**Computed band gaps for a set of crystals that contain nitrogen**

The following table holds the band gaps of 11 crystals that contain nitrogen. The values come from calculations in GPAW with r2SCAN. The mean atomic mass follows from the chemical formula and is not a result of the calculations.

| crystal | structure | band gap (eV) | mean atomic mass (u) |
|---|---|---|---|
| Sc5Al3N8 | P3m1 | 1.8 | 26.1 |
| Sc4AlN5 | I4/m | 0.7 | 27.7 |
| Ge3N2O3 | Cmc2_1 | 1.9 | 36.7 |
| HfNb2N3 | P4/mmm | 0.0 | 67.7 |
| Hf3N2 | R-3m | 0.0 | 112.7 |
| Al3As2N | Imm2 | 0.2 | 40.8 |
| Zn3SiGe2N6 | C2/m | 1.6 | 37.8 |
| YSc4N5 | C2/m | 0.4 | 33.9 |
| ZrTa2NbN4 | Cmmm | 0.0 | 75.3 |
| HfTi2Nb2C2N3 | Imm2 | 0.0 | 52.6 |
| V7WCN5 | Amm2 | 0.0 | 44.5 |

Crystals with a larger band gap tend to have a lower mean atomic mass. The tendency does not hold for Ge3N2O3 compared with Sc4AlN5. Although the band gap of Ge3N2O3 is larger, at 1.9 eV against 0.7 eV, its mean atomic mass of 36.7 u is higher than the 27.7 u of Sc4AlN5. The 3 crystals that contain niobium have a mean band gap of 0.0 eV, the others a mean of 0.8 eV.